The minimum optical phonon frequency and minimum direct gap of crystals that contain oxygen

In the following table I have gathered the minimum optical phonon frequency and minimum direct gap of 12 crystals that contain oxygen, which were obtained from BLYP calculations carried out in SIESTA.

```
crystal            structure  min. optical phonon at Γ (cm⁻¹)  minimum direct gap (eV)
TiGeO4                 F-43m                           -78.98                     3.98
TiO2                P4_2/nmc                            51.90                     2.52
Nb2O5                   C2/m                           118.27                     2.57
ZrO2                P4_2/nmc                            56.00                     3.93
SnO2                P4_2/nmc                            97.55                     0.21
WO3                ReO3 type                          -284.34                     1.53
TiSiO4                  Cmmm                            56.78                     1.06
HfO2                P4_2/nmc                           -47.41                     4.62
MgNb2Pb3O9             P-3m1                           -96.68                     2.75
PbTiO3      cubic perovskite                          -212.07                     1.76
HfSiO4                  Cmmm                           148.67                     1.76
Ba3MgNb2O9             P-3m1                            91.48                     2.80
```

For these crystals, the minimum optical phonon frequency and the minimum direct gap vary without any clear connection to each other. The two ends of the range of minimum optical phonon frequency are HfSiO4, with the highest minimum optical phonon frequency of 148.67 cm⁻¹, and WO3, with the lowest minimum optical phonon frequency of -284.34 cm⁻¹.

Following the usual convention, imaginary phonon frequencies are listed in the table as negative values, and any such value shows that the structure is unstable in this form.